Calculated band gap and shortest interatomic distance for crystals that contain zinc

Calculations with PBE in the unnamed code gave the band gap and shortest interatomic distance of the 16 crystals that contain zinc listed here. The mean atomic mass was not a calculated result. It followed directly from the chemical formula.

| crystal | structure | band gap (eV) | mean atomic mass (u) | shortest distance (Å) |
|---|---|---|---|---|
| ZnCu | CsCl type | 0.00 | 64.46 | 2.567 |
| Cu2ZnSnSe4 | I-42m | 0.00 | 78.38 | 2.430 |
| ZnAu | CsCl type | 0.00 | 131.18 | 2.760 |
| ZnSnN2 | Pna2_1 | 0.11 | 53.03 | 2.066 |
| ZnCu2GeS4 | I-4 | 0.47 | 49.17 | 2.291 |
| ZnSnP2 | chalcopyrite | 0.68 | 61.51 | 2.400 |
| ZnIn2O4 | I-4 | 0.88 | 51.29 | 1.996 |
| ZnO | Pm-3n | 1.05 | 40.69 | 2.000 |
| ZnTe | zinc blende | 1.08 | 96.49 | 2.676 |
| InGaZnO4 | R3m | 1.11 | 44.85 | 1.938 |
| ZnGeP2 | chalcopyrite | 1.14 | 49.99 | 2.360 |
| ZnSiP2 | chalcopyrite | 1.36 | 38.85 | 2.272 |
| AlZnInO4 | R3m | 1.76 | 38.74 | 1.895 |
| ZnS | zinc blende | 2.01 | 48.72 | 2.357 |
| ZnS | P4_2/mnm | 2.17 | 48.72 | 2.330 |
| ZnF2 | rutile | 3.52 | 34.46 | 2.067 |

No crystal in the table exceeded ZnAu in shortest interatomic distance, which came to 2.760 Å, and none fell below AlZnInO4, at 1.895 Å. The crystals with the larger shortest interatomic distance generally also had the higher mean atomic mass. Compared with ZnSnN2, ZnS (zinc blende) had a larger shortest interatomic distance, 2.357 Å against 2.066 Å, but a lower mean atomic mass, 48.72 u against 53.03 u, contrary to the tendency. Down the group, the shortest interatomic distance rose at every step: ZnSiP2 2.272 Å, ZnGeP2 2.360 Å, ZnSnP2 2.400 Å.